A survey of films with (010) faces that contain oxygen: computed mean nearest-neighbour distance and net spin moment per atom

Calculations with the unnamed plane-wave code at the r2SCAN level supply the mean nearest-neighbour distance and net spin moment per atom of the 12 films with (010) faces that contain oxygen assembled in the table.

| crystal | crystal structure | film | mean nearest-neighbour distance (Å) | net moment per atom (μB) |
|---|---|---|---|---|
| V2Mn2O7(010) | C2/m | 12.8 Å | 1.78 | 0.909 |
| MgVO3(010) | Cmcm | 10.1 Å | 1.82 | 0.200 |
| NiWO4(010) | P2/c | 16.9 Å | 1.85 | 0.333 |
| CuWO4(010) | P2/c | 5.5 Å | 1.86 | 0.167 |
| Nb2Cu3O8(010) | P-1 | 9.6 Å | 1.86 | 0.231 |
| NbNiO4(010) | P2/c | 10.9 Å | 1.88 | 0.173 |
| TiRuO4(010) | Cmmm | 9.9 Å | 1.91 | 0.333 |
| Nb2VWO8(010) | Cmm2 | 3.4 Å | 1.94 | 0.157 |
| CrIn2TeO8(010) | Cmmm | 3.4 Å | 1.97 | 0.167 |
| InMoO4(010) | Cmmm | 13.6 Å | 1.98 | 0.167 |
| Sr2FeO3(010) | Immm | 7.6 Å | 2.12 | 0.667 |
| Ba3IrO6(010) | C2/m | 9.0 Å | 2.14 | 0.294 |

Nb2VWO8(010) has the smallest net spin moment per atom in the table, 0.157 μB, whereas that of V2Mn2O7(010), 0.909 μB, is the largest. No consistent connection between the mean nearest-neighbour distance and the net spin moment per atom emerges from these data.